Crystals that contain tantalum: mean nearest-neighbour distances

Listed here are 12 crystals that contain tantalum together with their mean nearest-neighbour distances. The values were computed with SevenNet-0 in SevenNet. The column for mean atomic mass is obtained from the formula of each crystal and not from the calculations.

```
crystal             mean nearest-neighbour distance (Å)  mean atomic mass (u)
TaNbTc2 (Heusler)                                 2.766                 117.0
TaVO5 (Pmn2_1)                                    1.821                  44.6
TaNb2VO8 (Cmm2)                                   2.017                  45.5
LaTa3Pb3O12 (R3m)                                 2.081                  78.7
TaW3 (Fm-3m)                                      2.783                 183.1
TaGe (rock salt)                                  2.590                 126.8
TaSiC2 (P-4m2)                                    1.956                  58.3
TaCo3 (Cu3Au type)                                2.575                  89.4
TaBi (I4_1md)                                     2.928                 195.0
HfTaN2 (C2)                                       2.188                  96.9
TaSi4C5 (R3m)                                     1.906                  35.3
HfTaN2 (P-6m2)                                    2.231                  96.9
```

In general, the mean atomic mass is higher where the mean nearest-neighbour distance is larger. Against the tendency, TaCo3 shows a larger mean nearest-neighbour distance than HfTaN2 (C2) (2.575 Å against 2.188 Å) together with a lower mean atomic mass (89.4 u against 96.9 u). A nearly equal mean nearest-neighbour distance (2.766 Å for TaNbTc2, 2.783 Å for TaW3) does not bring an equal mean atomic mass here: the values are 117.0 u and 183.1 u. The mean nearest-neighbour distance ranges from 1.821 Å for TaVO5 to 2.928 Å for TaBi.